Vanadium-doped crystals that contain sulfur: distance to the site's neighbours and change in volume per atom

The distance to the site's neighbours and change in volume per atom listed here for 11 vanadium-doped crystals that contain sulfur are calculated values (PBE+D3(BJ), GPAW 26.7.0).

| crystal | crystal structure | defect | mean distance to neighbours (Å) | change in volume (%) |
|---|---|---|---|---|
| TiSnSeS3 | P3m1 | V-doped, cell of 24 atoms | 2.40 | -3.0 |
| ZrTi2S6 | P-3m1 | V-doped, cell of 36 atoms | 2.39 | -2.9 |
| HfSnSe2S2 | P3m1 | V-doped, cell of 24 atoms | 2.47 | -2.2 |
| ZrHf2Se3S3 | P3m1 | V-doped, cell of 36 atoms | 2.49 | -1.9 |
| MoTeS | Cm | V-doped, cell of 27 atoms | 2.60 | -1.2 |
| NbWSe2S2 | P-6m2 | V-doped, cell of 24 atoms | 2.50 | -1.0 |
| WS2 | P6_3/mmc | V-doped, +4.5% biaxial strain in the (0001) plane, cell of 24 atoms | 2.40 | -0.9 |
| W2TeS3 | R3m | V-doped, cell of 24 atoms | 2.50 | -0.7 |
| TaMoS4 | P-6m2 | V-doped, −1.2% biaxial strain in the (0001) plane, cell of 24 atoms | 2.36 | -0.6 |
| WMoTeS3 | P3m1 | V-doped, cell of 24 atoms | 2.50 | -0.5 |
| TaMoSe2S2 | P-6m2 | V-doped, cell of 24 atoms | 2.48 | -0.2 |

The distance to the site's neighbours is largest for V-doped MoTeS (2.60 Å) and smallest for V-doped TaMoS4 (2.36 Å). No consistent trend links distance to the site's neighbours and change in volume per atom in these data. Crystals that contain tellurium (3 in the table) average 2.53 Å in distance to the site's neighbours, while the others average 2.44 Å.